# Films that contain zinc: electron affinity, minimum direct gap and ionisation energy

The table lists the electron affinity, minimum direct gap and ionisation energy of 12 films that contain zinc, calculated with LDA in CP2K. Before these calculations, all structures had been relaxed with PBEsol.

```
crystal	crystal structure	film	electron affinity (eV)	minimum direct gap (eV)	ionisation energy (eV)
ZnGeO3(11-20)	R-3	5.0 Å	5.4	1.969	7.375
ZnS(11-20)	P6_3mc	3.8 Å	3.2	3.081	6.243
ZnGeN2(010)	P2_1/c	15.9 Å	4.6	1.629	6.182
ZnCdO2(11-20)	P3m1	8.4 Å	5.4	0.723	6.118
MgZn3O4(11-20)	R3m	4.8 Å	4.3	1.784	6.064
ZnCd3Se4(11-20)	P3m1	6.3 Å	4.1	1.807	5.956
Zn3Hg2S5(11-20)	–	8 Å, S at the surface	4.5	1.475	5.953
MgZnSe2(11-20)	R3m	6.1 Å	3.7	2.173	5.899
Zn4CdSe5(11-20)	R3m	6.1 Å	4.0	1.767	5.738
Zn2TeS(11-20)	P3m1	6.1 Å	3.6	2.187	5.716
Zn5Se2S3(100)	C2	13.0 Å	4.4	1.277	5.698
Zn3CdHgSe5(100)	Imm2	8.2 Å	4.3	1.172	5.513
```

As a rule, where the minimum direct gap is larger, the electron affinity is smaller. Against this tendency, ZnGeO3(11-20) has a larger minimum direct gap than Zn3CdHgSe5(100) (1.969 eV against 1.172 eV) and yet a larger electron affinity (5.4 eV against 4.3 eV). For the 4 crystals that contain cadmium, the mean minimum direct gap is 1.367 eV. For the rest it is 1.947 eV.